### Distance to the site's neighbours, density of states near the Fermi level and change in volume per atom of point defects in crystals that contain niobium

In this section we look at 16 point defects in crystals that contain niobium, whose distance to the site's neighbours, density of states near the Fermi level and change in volume per atom were calculated with r2SCAN+D3(BJ)-ATM in the unnamed code and are given in the table below.

| crystal | crystal structure | defect | mean distance to neighbours (Å) | DOS within 0.4 eV of the Fermi level (states/eV per atom) | change in volume (%) |
|---|---|---|---|---|---|
| NbMoSe2S2 | P-6m2 | 5.56% Bi | 2.8577 | 0.38 | 1.141 |
| Zr3HfNb2N6 | P-6m2 | 8.33% Sn | 2.3924 | 0.32 | 0.791 |
| NbO | Pm-3m | F-doped, cell of 24 atoms | 2.2122 | 0.44 | 1.010 |
| TiNbW2Se4S4 | P-6m2 | 6.25% Sb | 2.7765 | 0.45 | 0.507 |
| NbRu3 | Cu3Au type | 11.1% Zr | 2.7822 | 1.07 | 0.572 |
| Hf3TaNb2N6 | P3m1 | 16.7% S | 2.5801 | 0.31 | 7.459 |
| NbMoN2 | Pmm2 | 25% C | 2.2026 | 0.23 | 0.930 |
| NbS2 | CdI2 type | 12.5% Se | 2.6027 | 0.52 | 2.046 |
| NbB2 | P6/mmm | Mo-doped, cell of 24 atoms | 2.4245 | 0.31 | −0.733 |
| NbC | rock salt | S-doped, cell of 54 atoms | 2.4531 | 0.36 | 1.681 |
| Nb2CN | P-6m2 | B-doped, cell of 48 atoms | 2.2579 | 0.50 | 0.475 |
| NbWSi2C4 | P3m1 | B-doped, cell of 32 atoms | 2.0899 | 0.33 | 0.889 |
| Nb3S4 | P6_3/m | P-doped, cell of 28 atoms | 2.5346 | 0.38 | 0.083 |
| Nb4P3C | P3m1 | 16.7% S | 2.6057 | 0.46 | 0.141 |
| NbSiC2 | P6_3mc | N-doped, cell of 32 atoms | 1.9755 | 0.36 | −0.585 |
| HfNbCN | R3m | 25% Zr | 2.2825 | 0.32 | 0.444 |

Of the crystals in the table, Hf3TaNb2N6 with 16.7% S has the largest change in volume per atom, 7.459 %, and Mo-doped NbB2 the smallest, −0.733 %. For these crystals, knowing the distance to the site's neighbours tells us little about the change in volume per atom, since the two are not clearly related here.

If we separate out the 3 crystals that contain hafnium, their mean change in volume per atom comes to 2.898 %, compared with 0.627 % for the others. Although the distance to the site's neighbours of Hf3TaNb2N6 with 16.7% S, 2.5801 Å, is close to that of NbS2 with 12.5% Se, 2.6027 Å, the change in volume per atom of the two is clearly different: 7.459 % against 2.046 %.